The table lists distance to the site's neighbours, substitution energy and change in volume per atom for 7 phosphorus-doped crystals, calculated at the MACE-MPA-0 level with MACE 0.3.16.

```
crystal,crystal structure,defect,mean distance to neighbours (Å),substitution energy (eV),change in volume (%)
BN,wurtzite,"P-doped, cell of 36 atoms",1.80,8.14,7.3
Ti2N,I4_1/amd,"P-doped, cell of 30 atoms",2.28,3.21,3.1
TiO2,Pnma,"P-doped, cell of 24 atoms",2.32,6.51,6.3
Si5Ge2,Imm2,"P-doped, cell of 28 atoms",2.35,-0.18,-1.4
HfTa2C3,I4/mmm,"P-doped, cell of 30 atoms",2.41,1.32,2.3
HgSe,R3m,"P-doped, −1.2% biaxial strain in the (111) plane, cell of 32 atoms",2.43,0.74,-0.8
TaNb2CN2,I4mm,"P-doped, cell of 30 atoms",2.45,1.18,2.5
```

As a rule, though not strictly, the distance to the site's neighbours falls as the substitution energy rises in this table. P-doped TaNb2CN2 and P-doped Si5Ge2 go against this tendency: P-doped TaNb2CN2 has the higher substitution energy (1.18 eV against -0.18 eV), yet its distance to the site's neighbours is larger (2.45 Å against 2.35 Å). The distance to the site's neighbours of P-doped TaNb2CN2, 2.45 Å, is the largest distance to the site's neighbours listed, while that of P-doped BN, 1.80 Å, is the smallest distance to the site's neighbours.